All values in the table below are results of calculations with LDA in ABINIT 10.8.3. They give the effective electron mass and band gap of 8 crystals of two elements. All calculations use structures relaxed beforehand with r2SCAN.

<table>
<tr><th>crystal</th><th>structure</th><th>electron mass (mₑ)</th><th>band gap (eV)</th></tr>
<tr><td>SnC</td><td>zinc blende</td><td>0.1</td><td>0.82</td></tr>
<tr><td>K3Sb</td><td>Fm-3m</td><td>0.1</td><td>0.60</td></tr>
<tr><td>SiC</td><td>zinc blende</td><td>0.3</td><td>1.33</td></tr>
<tr><td>GeC</td><td>zinc blende</td><td>0.3</td><td>1.61</td></tr>
<tr><td>SnO2</td><td>P6_222</td><td>0.3</td><td>1.88</td></tr>
<tr><td>SiO2</td><td>P6_222</td><td>0.5</td><td>5.48</td></tr>
<tr><td>RbN3</td><td>P4/mmm</td><td>0.6</td><td>3.60</td></tr>
<tr><td>TiO2</td><td>P6_222</td><td>1.2</td><td>3.36</td></tr>
</table>

The band gap and the effective electron mass tend to rise together across the table. Of SiO2 and TiO2, it is SiO2 that has the larger band gap (5.48 eV, against 3.36 eV for TiO2). Its effective electron mass, however, is smaller: 0.5 mₑ against 1.2 mₑ. The mean effective electron mass is 0.7 mₑ over the 3 crystals that contain oxygen and 0.3 mₑ over the remaining ones. Calculations with LDA tend to yield band gaps below the measured ones.